# Electronic permittivity, birefringence and band gap computed for crystals of three elements

Below are calculated values of the electronic permittivity, birefringence and band gap for 7 crystals of three elements, obtained with PBE+D4 in VASP 6.6.1. The crystal structures had been relaxed beforehand with PBE. The column of mean atomic masses is derived from the formulas, not from the calculations.

| crystal | structure | electronic relative permittivity | birefringence, extraordinary less ordinary index | band gap (eV) | mean atomic mass (u) |
|---|---|---|---|---|---|
| Be4Se3S | P-43m | 5.8 | 0.000 | 2.6 | 38.13 |
| Be2SeS | P-4m2 | 5.7 | 0.000 | 2.5 | 32.26 |
| Be4SeS3 | P-43m | 5.5 | 0.000 | 2.7 | 26.40 |
| BaClF | P4/nmm | 2.9 | −0.012 | 5.4 | 63.93 |
| SrClF | P4/nmm | 2.9 | −0.018 | 5.9 | 47.36 |
| H4NF | P6_3mc | 1.8 | 0.001 | 5.9 | 6.17 |
| AsH4F | P6_3mc | 1.6 | 0.084 | 4.9 | 16.33 |

- Of all the crystals listed, AsH4F has the highest birefringence (0.084) and SrClF the lowest (-0.018).
- The mean atomic mass tends to run against the birefringence, being lower for most crystals whose birefringence is higher.
- BaClF and SrClF run against this tendency. Although the birefringence of BaClF is higher, -0.012 as against -0.018, its mean atomic mass (63.93 u) is higher than that of SrClF (47.36 u).

With PBE+D4, calculated band gaps usually come out smaller than the measured values.